Summary of minimum direct gaps across crystals that contain zirconium

Entries: 7 crystals that contain zirconium. Columns: minimum direct gaps, as calculated with PBEsol in VASP 6.6.1. The crystal structures had been relaxed with LDA before these calculations. The atomic mass column is taken from the formula and was not calculated.

```
crystal             mean atomic mass (u)  minimum direct gap (eV)
Zr3TiSe8 (Pmm2)                     79.4                    0.269
Zr2SN2 (P6_3/mmc)                   48.5                    1.570
Zr3TiS8 (Pmm2)                      48.2                    0.571
ZrO2 (I4_1/amd)                     41.1                    4.186
Zr3TiO8 (Pmm2)                      37.5                    2.863
Sc4ZrHfSi2O14 (Cm)                  33.2                    4.755
ZrSi3O8 (Cmmm)                      25.3                    2.885
```

- The mean atomic mass tends to fall as the minimum direct gap rises, with some exceptions.
- The comparison between Zr2SN2 and Zr3TiS8 breaks the pattern. The minimum direct gap is 1.570 eV for Zr2SN2 and 0.571 eV for Zr3TiS8, but the mean atomic mass of Zr2SN2, 48.5 u, is higher than the 48.2 u found for Zr3TiS8.
- The minimum direct gap drops steadily down the group: Zr3TiO8 2.863 eV, Zr3TiS8 0.571 eV, Zr3TiSe8 0.269 eV.
- The minimum direct gap ranges from 0.269 eV for Zr3TiSe8 to 4.755 eV for Sc4ZrHfSi2O14.